Using UPET 0.3.1, we computed the density and mean nearest-neighbour distance of 9 crystals that contain oxygen at the PET-MAD-S 1.6 level. The results are listed in the table.

```
crystal    structure  density (g/cm³)  mean nearest-neighbour distance (Å)
SiO2            Pbcn            4.346                                 1.76
ZrSiO4          P2/c            4.539                                 1.81
HfTi3O8         Amm2            5.663                                 1.88
Zn5CdO6           Cm            5.946                                 1.98
Sr2RuO4       I4/mmm            5.951                                 2.12
LuYAl2O6         R32            6.882                                 1.95
ScBiO3           R3c            7.337                                 2.11
ScPb2SbO6       Imm2            8.280                                 2.08
BiO2            C2/c            9.366                                 2.11
```

The density and the mean nearest-neighbour distance are positively correlated: where the density is higher, the mean nearest-neighbour distance is usually larger too. Comparing ScPb2SbO6 and Sr2RuO4 shows a deviation from this behaviour, since ScPb2SbO6 combines a higher density (8.280 g/cm³ against 5.951 g/cm³) with a mean nearest-neighbour distance that is smaller (2.08 Å against 2.12 Å). The highest density in the table belongs to BiO2 (9.366 g/cm³) and the lowest density to SiO2 (4.346 g/cm³).